This table lists the shear modulus, lattice parameter a and elastic constant C11 of 10 crystals with the zinc-blende structure. All values were calculated with r2SCAN+D3(BJ) in VASP.

| crystal | shear modulus (GPa) | a (Å) | C11 (GPa) |
|---|---|---|---|
| CdTe | 13.9 | 6.52 | 53.2 |
| InSb | 22.9 | 6.52 | 65.7 |
| AlSb | 32.6 | 6.15 | 87.9 |
| GaSb | 32.3 | 6.10 | 85.6 |
| InAs | 29.0 | 6.08 | 84.9 |
| AlAs | 45.5 | 5.65 | 119.6 |
| GaAs | 47.4 | 5.64 | 119.8 |
| AlP | 52.2 | 5.45 | 140.1 |
| BP | 178.6 | 4.51 | 369.2 |
| SiC | 206.8 | 4.34 | 418.9 |

In most cases a higher elastic constant C11 goes with a smaller lattice parameter a. AlSb and InAs break the pattern. AlSb has the higher elastic constant C11, at 87.9 GPa against 84.9 GPa. Its lattice parameter a, 6.15 Å, is larger than the 6.08 Å of InAs. Among the crystals that contain antimony, 3 in all, the mean lattice parameter a is 6.26 Å. Among the others it is 5.46 Å.